We calculated mean nearest-neighbour distance, lattice parameter c and density of states near the Fermi level for 6 crystals of space group Amm2 that contain selenium with rev-vdW-DF2, using VASP, and put the results in the table below.

```
crystal,mean nearest-neighbour distance (Å),c (Å),DOS within 0.2 eV of the Fermi level (states/eV per atom)
CdPbSeS,2.750,11.643,0.12
Zn2SeS,2.483,12.505,0.16
Cd2SeS,2.689,12.591,0.06
ZnGeSeS,2.575,12.956,0.30
AlCuSe2,2.500,12.994,0.20
Hg2SeS,2.694,13.207,0.38
```

Roughly speaking, crystals with a higher density of states near the Fermi level tend to have a larger lattice parameter c too. CdPbSeS and Cd2SeS don't follow the trend. The density of states near the Fermi level of CdPbSeS is 0.12 states/eV per atom, that of Cd2SeS 0.06 states/eV per atom, yet CdPbSeS has the smaller lattice parameter c: 11.643 Å against 12.591 Å. Of all the crystals listed, Hg2SeS comes out with the highest density of states near the Fermi level, 0.38 states/eV per atom, while Cd2SeS has the lowest, 0.06 states/eV per atom. Look at Zn2SeS 0.16 states/eV per atom, Cd2SeS 0.06 states/eV per atom, Hg2SeS 0.38 states/eV per atom. One element moves down the group, and density of states near the Fermi level doesn't move in a single direction.